## Calculated density and minimum optical phonon frequency of crystals of four elements

The table lists the density and minimum optical phonon frequency of 8 crystals of four elements, calculated with MACE-MPA-0+D3(BJ) in MACE.

| crystal | structure | density (g/cm³) | min. optical phonon at Γ (cm⁻¹) |
|---|---|---|---|
| KYPb2O6 | I-42m | 7.2 | -198.2 |
| SrHfAl2O6 | R32 | 6.7 | -231.1 |
| Sr2ZrHfO6 | P4/m | 6.4 | 36.7 |
| CaHfAl2O6 | P4/mmm | 6.3 | -172.2 |
| LaSc2RuO6 | R3 | 5.6 | 99.2 |
| Ga4SbAsP2 | R3m | 4.9 | 43.3 |
| Ga4InAs2P3 | R3m | 4.7 | 39.3 |
| AlB3PN3 | Pmm2 | 2.5 | -232.8 |

Minimum optical phonon frequency ranges from -232.8 cm⁻¹ for AlB3PN3 to 99.2 cm⁻¹ for LaSc2RuO6. Sorting by minimum optical phonon frequency gives no recognisable order in density.

The 3 crystals that contain aluminium have a mean minimum optical phonon frequency of -212.0 cm⁻¹, the others one of 4.1 cm⁻¹. SrHfAl2O6 and AlB3PN3 have nearly the same minimum optical phonon frequency (-231.1 cm⁻¹ and -232.8 cm⁻¹) but clearly different density (6.7 g/cm³ and 2.5 g/cm³).

The table reports imaginary phonon frequencies as negative values. If one occurs, the structure is not stable in the form considered.